# Crystals that contain antimony: shear modulus and band gap

We calculated the shear modulus and band gap of 7 crystals that contain antimony with r2SCAN+D3(BJ). The runs were done in the unnamed code. The table shows the results.

| crystal | shear modulus (GPa) | band gap (eV) |
|---|---|---|
| Bi2Sb2S3 (R-3m) | 20.8 | 0.000 |
| Sb2Se2S (R-3m) | 22.3 | 0.148 |
| BiSbSe2S (P2/m) | 21.3 | 0.327 |
| AlInSbAs (P3m1) | 29.9 | 0.408 |
| Hg3Sb2S2Cl8 (C2/m) | 11.0 | 3.096 |
| Hg3BiSbS2Cl8 (Cm) | 11.3 | 3.132 |
| Sr3LiSbO6 (R-3c) | 55.2 | 4.148 |

The shear modulus varies without a clear pattern as the band gap changes. The band gap is largest for Sr3LiSbO6 (4.148 eV) and smallest for Bi2Sb2S3 (0.000 eV).